For 8 crystals of space group P2_1/m, the table gives the density of states near the Fermi level, formation energy and volume per atom that PBEsol calculations in GPAW yield. We take the mean atomic mass from the chemical formula. No calculation is needed for it.

<table>
<tr><th>crystal</th><th>DOS within 0.2 eV of the Fermi level (states/eV per atom)</th><th>formation energy (eV/atom)</th><th>volume per atom (Å³)</th><th>mean atomic mass (u)</th></tr>
<tr><td>Ge3Sn</td><td>0.14</td><td>0.081</td><td>25.651</td><td>84</td></tr>
<tr><td>PdPtGe2</td><td>0.26</td><td>-0.530</td><td>16.017</td><td>112</td></tr>
<tr><td>ZrHfSiGe</td><td>0.29</td><td>-0.887</td><td>17.506</td><td>93</td></tr>
<tr><td>ZrTiSi2</td><td>0.30</td><td>-0.905</td><td>15.991</td><td>49</td></tr>
<tr><td>NiPtGe2</td><td>0.35</td><td>-0.453</td><td>14.698</td><td>100</td></tr>
<tr><td>HfTiSiGe</td><td>0.38</td><td>-0.773</td><td>16.244</td><td>82</td></tr>
<tr><td>Ru2SiGe</td><td>0.69</td><td>-0.426</td><td>13.917</td><td>76</td></tr>
<tr><td>RuRe3</td><td>0.89</td><td>0.060</td><td>14.306</td><td>165</td></tr>
</table>

When we move to crystals whose density of states near the Fermi level is higher, the volume per atom mostly becomes smaller. The tendency does not hold for HfTiSiGe and ZrTiSi2. Although HfTiSiGe has a higher density of states near the Fermi level (0.38 states/eV per atom against 0.30 states/eV per atom), its volume per atom is larger than that of ZrTiSi2 (16.244 Å³ against 15.991 Å³).